**Table of density and mean nearest-neighbour distance for crystals that contain carbon**

Listed are 21 crystals that contain carbon with their density and mean nearest-neighbour distance, as calculated with PET-MAD-S 1.6+D3(BJ) in UPET.

| crystal | structure | density (g/cm³) | mean nearest-neighbour distance (Å) |
|---|---|---|---|
| Li3LaCS | P3m1 | 3.901 | 2.3494 |
| Sc2SeC | P3m1 | 3.570 | 2.2332 |
| Rb2PdC2 | P-3m1 | 3.912 | 2.1459 |
| MgAl2C2 | P-3m1 | 3.014 | 2.0944 |
| NbInC2 | P6_3mc | 6.324 | 2.0633 |
| Si2GeC | I-42d | 3.979 | 2.0412 |
| Si2GePb3C6 | P31m | 7.915 | 1.9843 |
| Na2PdC2 | P-3m1 | 3.379 | 1.9314 |
| Si4PbC5 | I-4m2 | 5.416 | 1.9309 |
| Si3SnC4 | P3m1 | 4.476 | 1.9022 |
| Si4GeC5 | I-4m2 | 3.858 | 1.8925 |
| SiC | R3m | 3.251 | 1.8797 |
| C5Cl4 | P2_1/c | 2.041 | 1.5358 |
| HgH4C3Br2N | P-1 | 4.118 | 1.5232 |
| HgH4C3NCl2 | P-1 | 3.561 | 1.4876 |
| H6C13S4 | P-1 | 1.635 | 1.2852 |
| CuH4C5SN3 | P2_1 | 2.098 | 1.2274 |
| SiH9C3Cl | P2_1/m | 1.200 | 1.2178 |
| H5C4SNO4 | P-1 | 1.822 | 1.2047 |
| CO2 | Pnma | 1.712 | 1.1590 |
| H4C5 | P2_1/c | 1.270 | 1.1198 |

Of the crystals listed, Si2GePb3C6 has the highest density (7.915 g/cm³) and SiH9C3Cl the lowest density (1.200 g/cm³). Mean nearest-neighbour distance and density tend to rise together, a larger mean nearest-neighbour distance mostly going with a higher density.

MgAl2C2 departs from this: its mean nearest-neighbour distance is larger than that of HgH4C3Br2N (2.0944 Å against 1.5232 Å), yet its density is lower (3.014 g/cm³ against 4.118 g/cm³). Sc2SeC and Si4PbC5 also depart from the tendency: Sc2SeC has the larger mean nearest-neighbour distance (2.2332 Å against 1.9309 Å), yet its density is lower (3.570 g/cm³ against 5.416 g/cm³). The mean density is 5.251 g/cm³ for the 3 crystals that contain germanium and 3.150 g/cm³ for the remainder.